## Effective hole mass and band gap of selected crystals that contain arsenic

Below, 12 crystals that contain arsenic with their effective hole mass and band gap, each value calculated at the r2SCAN level in the unnamed code. Calculations of this kind don't show whether all of these crystals can be made. Some of them exist only on paper.

| crystal | structure | hole mass (mₑ) | band gap (eV) |
|---|---|---|---|
| CdSnAsP | Cc | 0.1 | 0.3 |
| AlGa3Sb2As2 | Cmm2 | 0.1 | 0.5 |
| Al2BiAs | P-4m2 | 0.1 | 0.6 |
| Zn3In3AsP2Te3 | Cm | 0.2 | 0.8 |
| GaB5Sb2As4 | Cm | 0.2 | 0.5 |
| Al4SbAs2P | Cm | 0.3 | 1.2 |
| Al6As5P | Cm | 0.3 | 1.8 |
| Al7Sb3As4 | R3m | 0.3 | 1.0 |
| Al6SbAs3P2 | P3m1 | 0.3 | 0.8 |
| Al2AsP | R3m | 0.3 | 1.7 |
| MgSiAsP | I2_12_12_1 | 0.3 | 1.6 |
| Ba3B2As4 | P2_12_12_1 | 1.7 | 1.8 |

Crystals with a larger band gap tend to have a larger effective hole mass as well, though not without exceptions. Compare Al2BiAs with GaB5Sb2As4: band gap 0.6 eV against 0.5 eV, so Al2BiAs has the larger band gap. Its effective hole mass, 0.1 mₑ, is still smaller than the 0.2 mₑ of GaB5Sb2As4.